The table lists the substitution energy and change in volume per atom of 19 titanium-doped crystals that contain oxygen, all calculated with PBEsol in VASP 6.6.1.

```
crystal    crystal structure                      defect  substitution energy (eV)  change in volume (%)
LiNbZnO4              P4_122  Ti-doped, cell of 28 atoms                      1.54                  −1.3
YSc3O6                    R3  Ti-doped, cell of 40 atoms                      2.06                  −0.8
ZrO2                  P2_1/c  Ti-doped, cell of 24 atoms                      1.58                  −1.9
Ta2O5                   Cmmm  Ti-doped, cell of 28 atoms                      1.75                  −0.6
ScAlIn2O6                 R3  Ti-doped, cell of 40 atoms                      1.89                  −0.1
AlBiO3                   R3c  Ti-doped, cell of 40 atoms                      0.77                   1.5
KLiNb2O6                  C2  Ti-doped, cell of 30 atoms                      1.29                  −1.7
NbCuO3                  R-3c  Ti-doped, cell of 40 atoms                     −0.32                  −0.9
LiTa2AgO6                 R3  Ti-doped, cell of 40 atoms                      1.32                  −1.0
YNbO4                   C2/c  Ti-doped, cell of 24 atoms                      1.79                  −0.7
Hf2CO                   R-3m  Ti-doped, cell of 28 atoms                      0.08                  −1.0
GaCuO2              P6_3/mmc  Ti-doped, cell of 32 atoms                     −1.88                   1.2
TaVO5                 P4/nmm  Ti-doped, cell of 28 atoms                      0.42                   1.1
ZrWCO                    R3m  Ti-doped, cell of 28 atoms                     −0.16                  −2.1
ScAlO3                   R32  Ti-doped, cell of 40 atoms                      1.83                  −0.7
TaAlO4                  Cmmm  Ti-doped, cell of 24 atoms                      1.33                  −1.3
BiFeO3                   R3c  Ti-doped, cell of 30 atoms                     −4.80                   0.9
ZrHfO4                Pmn2_1  Ti-doped, cell of 24 atoms                      1.29                  −2.5
ZnSnBi2O6                 R3  Ti-doped, cell of 40 atoms                     −2.86                  −2.2
```

In this set of crystals, the change in volume per atom gave no clear indication of the substitution energy. Of the crystals in the table, 3 contain bismuth. Their substitution energy averaged −2.30 eV, whereas the others averaged 0.99 eV.